### Formation energy and band gap in a set of crystals of space group Immm

This table reports calculated formation energy and band gap for 14 crystals of space group Immm. The calculations were made with PBE in ABINIT 10.8.3. The column of mean atomic masses is derived from the formulas alone.

```
crystal,formation energy (eV/atom),mean atomic mass (u),band gap (eV)
AlSb,0.0596,74.4,0.0
TaBi2SbO8,-1.5970,70.7,0.3
YIn4N5,-0.0828,61.8,0.0
ZrNb2C3,-0.7255,52.2,0.0
Zr2NbC3,-0.8342,51.9,0.0
LuSc2N3,-1.8691,51.2,0.0
YGa4N5,-0.2449,43.8,0.4
Mg2ZnS3,-1.1207,35.0,1.4
CrMoB4,-0.3076,31.9,0.0
Si2GeSnO8,-1.9808,31.3,2.2
Si3SnO8,-2.2051,27.6,3.3
Na2NiO2,-1.1544,27.3,0.5
Mg2ZnO3,-2.2105,27.0,2.8
YAl4N5,-1.1059,26.7,1.6
```

For YAl4N5 1.6 eV, YGa4N5 0.4 eV, YIn4N5 0.0 eV, which varies only one element down a group of the periodic table, the band gap falls from each member to the next. The table shows a general trend of smaller band gaps in crystals with higher mean atomic masses. The tendency does not hold for TaBi2SbO8 and LuSc2N3. The mean atomic mass is 70.7 u for TaBi2SbO8 and 51.2 u for LuSc2N3, so it is higher for TaBi2SbO8, whereas the band gap of TaBi2SbO8 (0.3 eV) is larger than that of LuSc2N3 (0.0 eV). A similar mean atomic mass need not mean a similar band gap. CrMoB4 and Si2GeSnO8 have mean atomic masses of 31.9 u and 31.3 u, but band gaps of 0.0 eV and 2.2 eV.

PBE usually gives band gaps that are smaller than measured.